For 12 crystals of space group Pm that contain oxygen, the band gaps were calculated with WC, using SIESTA 5.4.2, and are given in the following table. Before these calculations, the structures were relaxed with PBEsol. The mean atomic mass given in the table is not a result of the calculations but follows directly from the chemical formula.

| crystal | mean atomic mass (u) | band gap (eV) |
|---|---|---|
| La2ScTiO6 | 46.7 | 0.000 |
| TiNb2WO8 | 45.5 | 0.000 |
| MgCdCu2O4 | 41.0 | 0.000 |
| HfWO5 | 63.2 | 0.350 |
| HfMoO5 | 50.6 | 0.512 |
| LiNbFeBiO6 | 46.1 | 0.616 |
| Hf2SiGeO8 | 48.8 | 2.420 |
| LiScNbBiO6 | 45.0 | 2.772 |
| Cs2PNO6 | 40.7 | 2.981 |
| Zr2HfTiO8 | 44.7 | 3.064 |
| La2LuAlO6 | 57.6 | 3.396 |
| La2LuScO6 | 59.4 | 3.457 |

For TiNb2WO8 and Zr2HfTiO8, nearly equal values of mean atomic mass (45.5 u, 44.7 u) are accompanied by clearly different values of band gap (0.000 eV, 3.064 eV). A relation between the mean atomic mass and the band gap is not apparent from these data.